The table lists the Fermi velocity and density of states near the Fermi level of 8 elemental crystals, calculated with PBEsol in CP2K. Before the calculations, each structure was relaxed using r2SCAN.

| crystal | structure | mean Fermi velocity (×10⁵ m/s) | DOS within 0.2 eV of the Fermi level (states/eV per atom) |
|---|---|---|---|
| Ti | Fddd | 2.35 | 2.1 |
| V | bcc | 3.99 | 1.8 |
| V | Fddd | 4.01 | 1.3 |
| Nb | Fddd | 5.78 | 1.1 |
| Ru | hcp | 6.62 | 0.8 |
| Mo | Fddd | 5.20 | 0.7 |
| Cd | I4/mmm | 14.43 | 0.3 |
| Cu | fcc | 11.07 | 0.3 |

Compared pair by pair, the crystal whose density of states near the Fermi level is higher usually has the lower Fermi velocity. Nb and Mo run counter to this tendency. The density of states near the Fermi level of Nb (1.1 states/eV per atom) exceeds that of Mo (0.7 states/eV per atom), whereas the Fermi velocity of Nb (5.78 ×10⁵ m/s) is higher than that of Mo (5.20 ×10⁵ m/s).